### Results for films that contain barium: surface energy and density of states near the Fermi level

Calculations with PBEsol in Quantum ESPRESSO give the surface energy and density of states near the Fermi level of 10 films that contain barium, collected in the table.

| crystal | crystal structure | film | surface energy (J/m²) | DOS within 0.2 eV of the Fermi level (states/eV per atom) |
|---|---|---|---|---|
| BaGe2(110) | I4_1/amd | 5.0 Å | 0.542 | 0.273 |
| BaFe2As2(101) | I4/mmm | 3.7 Å | 1.087 | 0.766 |
| BaSi2(11-20) | P6/mmm | 6.2 Å | 0.610 | 0.471 |
| BaRu2As2(101) | I4/mmm | 7.8 Å | 1.430 | 0.956 |
| Ba2Mg(101) | I4/mcm | 8.4 Å | 0.370 | 1.672 |
| BaRu2P2(101) | I4/mmm | 11.4 Å | 1.613 | 0.546 |
| BaRh2As2(101) | I4/mmm | 3.8 Å | 1.101 | 1.180 |
| BaAl4(100) | I4/mmm | 4.5 Å | 0.943 | 0.709 |
| Ba3Sr(110) | Fm-3m | 10.3 Å | 0.369 | 1.344 |
| BaZrPI(11-20) | R3m | 8.1 Å | 0.579 | 0.673 |

The density of states near the Fermi level varies without a discernible dependence on the surface energy. The highest density of states near the Fermi level belongs to Ba2Mg(101) (1.672 states/eV per atom), the lowest to BaGe2(110) (0.273 states/eV per atom).